Shear modulus, density and formation energy of crystals of space group P3m1 that contain carbon

Using UPET with PET-MAD-S 1.6, I obtained shear modulus, density and formation energy for 15 crystals of space group P3m1 that contain carbon. These are listed in the table.

| crystal | shear modulus (GPa) | density (g/cm³) | formation energy (eV/atom) |
|---|---|---|---|
| V2WCN2 | 233.55 | 9.735 | −0.889 |
| TaV2CN2 | 225.13 | 9.393 | −1.014 |
| Ta2VCN2 | 211.03 | 12.168 | −1.048 |
| Ti2W3CN4 | 181.66 | 11.837 | −0.918 |
| Zr3Mo3C2N4 | 150.01 | 7.716 | −0.769 |
| TaSi4C5 | 142.91 | 5.288 | −0.206 |
| Ti2MoCN2 | 126.56 | 6.468 | −1.252 |
| TaVC | 117.71 | 10.914 | −0.614 |
| TaV2Si3C6 | 115.98 | 5.364 | −0.149 |
| TiTa5Al2C4 | 110.68 | 11.128 | −0.720 |
| Nb4P3C | 93.27 | 6.648 | −0.770 |
| HfTa2SiC4 | 86.79 | 9.428 | −0.204 |
| ScTaInC | 65.97 | 8.768 | −0.636 |
| Ti2GeSnC2 | 39.46 | 5.146 | 0.116 |
| GePb3C2 | 27.13 | 8.653 | 1.143 |

- Crystals with a higher formation energy mostly have a lower shear modulus.
- TaSi4C5 and Nb4P3C are an exception. TaSi4C5 has the higher formation energy (−0.206 eV/atom against −0.770 eV/atom). Yet its shear modulus is higher, at 142.91 GPa against 93.27 GPa.
- Comparing V2WCN2 with Ti2MoCN2 gives another exception. V2WCN2 has the higher formation energy, −0.889 eV/atom compared with −1.252 eV/atom. Its shear modulus, however, is higher, with 233.55 GPa for V2WCN2 and 126.56 GPa for Ti2MoCN2.